Table of point defects in crystals that contain hydrogen with computed outward shift of the neighbours and defect formation energy

The table below lists outward shift of the neighbours and defect formation energy for 9 point defects in crystals that contain hydrogen, all calculated with SevenNet-l3i5+D3(BJ) in SevenNet 0.13.0.

| crystal | crystal structure | defect | mean outward shift of neighbours (Å) | defect formation energy (eV) |
|---|---|---|---|---|
| Mg2H2O3 | P-3m1 | H vacancy, cell of 27 atoms | -0.07 | 2.8 |
| NaAs3H2O9 | P-1 | H vacancy (site 2 of 2), cell of 29 atoms | -0.04 | 2.8 |
| CsPH2O4 | P2_1/m | Cs vacancy, cell of 31 atoms | -0.02 | 5.1 |
| InHO2 | Pmn2_1 | H vacancy, cell of 31 atoms | 0.04 | 3.0 |
| ZnH2O2 | – | H vacancy, sheet, cell of 34 atoms | 0.06 | 2.7 |
| AlHO2 | Cmc2_1 | H vacancy, +0.8% biaxial strain in the (010) plane, cell of 31 atoms | 0.08 | 2.7 |
| NaH | I4/mmm | Na vacancy, +1% biaxial strain in the (001) plane, cell of 31 atoms | 0.19 | 1.5 |
| AgHF2 | R-3m | Ag vacancy, cell of 51 atoms | 0.34 | 0.3 |
| SrAlGeH | P3m1 | Al vacancy, cell of 35 atoms | 1.02 | 1.0 |

For most of these crystals, a larger outward shift of the neighbours goes along with a lower defect formation energy. Look at the Cs vacancy in CsPH2O4 and the H vacancy in Mg2H2O3 to see that the rule is not strict: the Cs vacancy in CsPH2O4 has a larger outward shift of the neighbours (-0.02 Å against -0.07 Å), but a higher defect formation energy (5.1 eV against 2.8 eV). The outward shift of the neighbours runs from -0.07 Å for the H vacancy in Mg2H2O3 up to 1.02 Å for the Al vacancy in SrAlGeH. A note on conventions: the defects are neutral, and atoms are exchanged with the pure elements.